Computed volume per atom, density and formation energy across crystals of space group P-43m

Here you will find 10 crystals of space group P-43m together with their volume per atom, density and formation energy. Every value comes from a SevenNet-0 calculation run in SevenNet.

| crystal | volume per atom (Å³) | density (g/cm³) | formation energy (eV/atom) |
|---|---|---|---|
| Ge3C5 | 10.24 | 5.6 | 0.6103 |
| InAu4Pd7 | 20.16 | 11.3 | 0.1907 |
| V4Fe4BiSb3 | 16.74 | 8.3 | −0.0146 |
| V4Co3Ni5Sn4 | 13.77 | 8.7 | −0.1361 |
| CdNiCu3Se4 | 21.47 | 5.8 | −0.1742 |
| AlIn3P4 | 24.91 | 4.1 | −0.3194 |
| Ga4AsP3 | 21.47 | 4.3 | −0.4108 |
| ZnCd3Te4 | 34.61 | 5.5 | −0.4822 |
| Na3CaLuSe4 | 30.85 | 3.6 | −1.2385 |
| Mg4Se3S | 26.00 | 2.9 | −1.2911 |

Of all entries, Ge3C5 has the smallest volume per atom and ZnCd3Te4 the largest, at 10.24 Å³ and 34.61 Å³ respectively. As a rule of thumb for this set, the larger the volume per atom, the lower the formation energy, with some exceptions. An example that goes the other way: the volume per atom of InAu4Pd7 (20.16 Å³) is larger than that of V4Co3Ni5Sn4 (13.77 Å³), and still InAu4Pd7 has a higher formation energy, 0.1907 eV/atom compared with −0.1361 eV/atom.